### Calculated mean nearest-neighbour distances of crystals that contain oxygen

For this exercise, the mean nearest-neighbour distances of 15 crystals that contain oxygen were calculated with SevenNet-0+D3(BJ), using SevenNet 0.13.0, and collected in the table below. Unlike the other columns, the mean atomic mass was not calculated but taken from the chemical formula.

```
crystal              mean nearest-neighbour distance (Å)  mean atomic mass (u)
LaYO3 (P3m1)                                        2.33                  55.2
Ba3ZnN2O (P4/mmm)                                   2.30                  74.5
BaSrZr2O6 (Cmmm)                                    2.24                  50.3
Sr2TaInO6 (P4/mmm)                                  2.16                  56.7
Y3NbO7 (Cmcm)                                       2.10                  42.9
Mg2Sn3O5 (R3m)                                      2.09                  48.5
ZrHf2TiO8 (Pm)                                      2.02                  52.0
HfTiO4 (Pmmm)                                       2.00                  48.4
ZrTiO4 (I-4m2)                                      1.99                  33.8
CaTiO3 (P4mm)                                       1.99                  27.2
Na3LiTa2Nb2O12 (Cm)                                 1.95                  40.8
AlInCu2O4 (C2/m)                                    1.90                  41.6
ScAl2GaO6 (Cm)                                      1.89                  26.5
HfGeO4 (C2/m)                                       1.85                  52.5
ZrTiGe2O8 (I-4)                                     1.84                  34.4
```

The largest mean nearest-neighbour distance in the table belonged to LaYO3, at 2.33 Å, while ZrTiGe2O8 had the smallest mean nearest-neighbour distance, at 1.84 Å. On the whole, the mean atomic mass was higher where the mean nearest-neighbour distance was larger. Comparing Y3NbO7 with HfGeO4 gave a counterexample. The mean nearest-neighbour distance of Y3NbO7, 2.10 Å, was larger than that of HfGeO4, 1.85 Å, whereas its mean atomic mass, 42.9 u, was lower than the 52.5 u found for HfGeO4. For HfTiO4 and CaTiO3, the mean nearest-neighbour distance hardly differed (2.00 Å against 1.99 Å), yet the mean atomic mass was 48.4 u for the first and 27.2 u for the second.